Point defects in crystals that contain gallium: maximum shift of a host atom, outward shift of the neighbours and defect formation energy

This screening covers 14 point defects in crystals that contain gallium. For each crystal, the maximum shift of a host atom, outward shift of the neighbours and defect formation energy were computed at the MACE-MPA-0 level using MACE.

\begin{tabular}{lrrrrr}
\hline
crystal & crystal structure & defect & max. shift of a host atom (Å) & mean outward shift of neighbours (Å) & defect formation energy (eV) \\
\hline
Ga2InAs3 & Pmm2 & As-on-In antisite, cell of 24 atoms & 0.074 & -0.052 & 1.32 \\
AlGa4As5 & R3m & Ga vacancy (site 3 of 4), cell of 29 atoms & 0.232 & -0.228 & 2.75 \\
GaNi6Sn & P-6m2 & Ni vacancy (site 2 of 2), cell of 23 atoms & 0.116 & -0.020 & 0.88 \\
LaSc2GaO6 & R3 & Sc vacancy (site 2 of 2), cell of 39 atoms & 0.367 & 0.299 & 11.29 \\
YAl3Ga2N6 & Cm & Ga-on-Al antisite (site 1 of 3), cell of 36 atoms & 0.060 & 0.049 & 1.90 \\
GaBP2 & R3m & Ga-on-P antisite (next to 3 B and 1 Ga), +1.6\% biaxial strain in the (0001) plane, cell of 28 atoms & 0.178 & 0.127 & 0.50 \\
AlGa5P2N4 & P3m1 & Ga vacancy (site 2 of 5), cell of 35 atoms & 0.289 & 0.242 & 3.19 \\
Al2GaIn2P5 & Cm & P-on-In antisite (site 2 of 2), cell of 30 atoms & 0.263 & -0.176 & 1.73 \\
AlGa4AsP4 & Cm & As-on-P antisite (site 1 of 4), cell of 30 atoms & 0.073 & 0.067 & 0.19 \\
CaGa4O7 & C2/c & O vacancy (site 4 of 4), cell of 23 atoms & 0.233 & -0.204 & 4.75 \\
Al4GaSb5 & R3m & Ga-on-Al antisite (site 2 of 4), cell of 40 atoms & 0.005 & -0.003 & -0.01 \\
Sc2GaIn2N5 & R3m & In vacancy (site 2 of 2), cell of 29 atoms & 0.166 & 0.146 & 1.56 \\
GaInSbN & R3m & Ga-on-In antisite, cell of 28 atoms & 0.207 & -0.206 & 0.03 \\
MgGa4CdO8 & F-43m & O vacancy (next to 1 Cd and 3 Ga), cell of 27 atoms & 0.637 & -0.111 & 4.25 \\
\hline
\end{tabular}

There is a tendency for maximum shift of a host atom and defect formation energy to move in the same direction. Crystals with a larger maximum shift of a host atom mostly show a higher defect formation energy. The Ga-on-In antisite in GaInSbN and the Ga-on-Al antisite in YAl3Ga2N6 run against this trend. The Ga-on-In antisite in GaInSbN has the larger maximum shift of a host atom (0.207 Å against 0.060 Å). Yet its defect formation energy is lower, at 0.03 eV against 1.90 eV. The 3 crystals that contain oxygen have a mean maximum shift of a host atom of 0.412 Å. For the others, the mean is 0.151 Å. The maximum shift of a host atom of the O vacancy in MgGa4CdO8 is the largest in this set, at 0.637 Å. At the other end, the Ga-on-Al antisite in Al4GaSb5 has a maximum shift of a host atom of 0.005 Å.